# Crystals of space group I-43m: density and volume per atom

We report the density and volume per atom of 14 crystals of space group I-43m, calculated at the PBE level with VASP. The mean atomic mass is not a calculated result but follows from the formula.

```
crystal,mean atomic mass (u),density (g/cm³),volume per atom (Å³)
K4Sn,55.0,1,61.60
Sn4S,101.4,6,29.39
ZnCl4,41.4,2,28.07
Mg4Se,35.2,2,26.39
SnS4,49.4,3,24.54
Cd7S,102.4,7,23.51
Hf4C,145.2,13,19.08
Al3S4I,42.0,4,19.07
Zr3PdSe4,87.0,8,18.96
BAs,42.9,4,18.01
ZnBe3Se4,51.0,5,16.95
Nb4N,77.1,8,16.28
Be3AgS4,32.9,4,14.70
ScZr3N4,46.8,7,11.67
```

In general, density and mean atomic mass rise together in this set. Compared with K4Sn, Al3S4I has a higher density (4 g/cm³ versus 1 g/cm³) and yet a lower mean atomic mass (42.0 u versus 55.0 u). Although its atoms are heavier, K4Sn is the less dense of the two. The reason is its larger volume per atom, 61.60 Å³ against 19.07 Å³ for Al3S4I, since density equals mean atomic mass over volume per atom. Densities range from 1 g/cm³ for K4Sn to 13 g/cm³ for Hf4C.